Values of volume per atom and formation energy for 14 crystals of space group Cm that contain lead are given below. They were computed with VASP using PBE. Mean atomic masses are obtained from the formulas and are independent of the calculations.

```
crystal         volume per atom (Å³)  formation energy (eV/atom)  mean atomic mass (u)
Si3Pb2C5                       13.32                       0.550                    56
ZrHfTiPb3O9                    14.14                      −2.465                    72
SrZr2PbO6                      14.86                      −2.893                    57
CdRh2Ge2Pb                     18.73                      −0.132                   112
Mg15V11InPb2                   19.26                       0.321                    50
Si2Ge2PbC                      19.99                       0.327                    70
SiGe2PbS5                      22.99                      −0.264                    60
SiGe2PbSe5                     26.25                      −0.203                    86
MgPb4Se2S3                     26.62                      −0.680                   111
ZnCdPb3Se5                     27.36                      −0.500                   119
Pb4TeS3                        29.71                      −0.475                   132
Sr2Pb2Bi2AsCl3                 32.72                      −1.073                   119
SiGe2PbTe5                     32.98                      −0.007                   113
MgZnCdPbTe4                    35.82                      −0.469                   115
```

Volume per atom: maximum 35.82 Å³ for MgZnCdPbTe4, minimum 13.32 Å³ for Si3Pb2C5. In most cases, the larger the volume per atom, the higher the mean atomic mass.

Mg15V11InPb2 departs from the tendency relative to ZrHfTiPb3O9: volume per atom 19.26 Å³ against 14.14 Å³, mean atomic mass 50 u against 72 u. Its mean atomic mass is thus lower although its volume per atom is larger. Mean volume per atom: 32.84 Å³ for the 3 crystals that contain tellurium, 21.48 Å³ for the rest.